The table gives the substitution energy and change in volume per atom of 14 phosphorus-doped crystals, all of which I computed at the r2SCAN+rVV10 level using the unnamed code.

| crystal | crystal structure | defect | substitution energy (eV) | change in volume (%) |
|---|---|---|---|---|
| TiFe4Si3 | P4/mmm | P-doped, cell of 32 atoms | 1.141 | -0.2 |
| W4SeS7 | P3m1 | P-doped, cell of 48 atoms | 1.343 | -0.6 |
| MoSeS | P-6m2 | P-doped, cell of 24 atoms | 1.417 | -1.3 |
| Ca2SnO4 | Pbam | P-doped, cell of 28 atoms | 6.401 | 5.4 |
| GeSnBi4Te8 | C2/m | P-doped, cell of 28 atoms | 1.204 | -2.8 |
| LiNbO3 | R-3 | P-doped, cell of 40 atoms | 6.934 | 6.8 |
| C | R-3m | P-doped, cell of 64 atoms | 3.428 | 4.3 |
| Mo3TeSeS4 | Cm | P-doped, cell of 45 atoms | 1.716 | -0.9 |
| InCuO2 | R-3m | P-doped, cell of 28 atoms | 4.951 | 4.5 |
| BaGeB2O6 | R-3 | P-doped, cell of 40 atoms | 7.041 | 3.7 |
| GeO2 | P3_121 | P-doped, cell of 27 atoms | 0.286 | 0.2 |
| YCuO2 | R-3m | P-doped, cell of 52 atoms | 6.133 | 1.6 |
| GeSb2Te4 | R3m | P-doped, cell of 28 atoms | 0.633 | -2.9 |
| Si5Sn | P3m1 | P-doped, cell of 24 atoms | 0.414 | -0.7 |

Of all entries, P-doped LiNbO3 has the largest change in volume per atom (6.8 %) and P-doped GeSb2Te4 the smallest (-2.9 %). A larger change in volume per atom mostly goes along with a higher substitution energy in this set.

An exception is found for P-doped GeO2 and P-doped MoSeS: the change in volume per atom of P-doped GeO2 is larger (0.2 % against -1.3 %), yet its substitution energy is lower (0.286 eV against 1.417 eV). Averaged over the 3 crystals that contain tellurium, the change in volume per atom is -2.2 %. The remaining crystals average 2.2 %.

Defect energies are given for neutral defects, with atoms exchanged with the pure elements.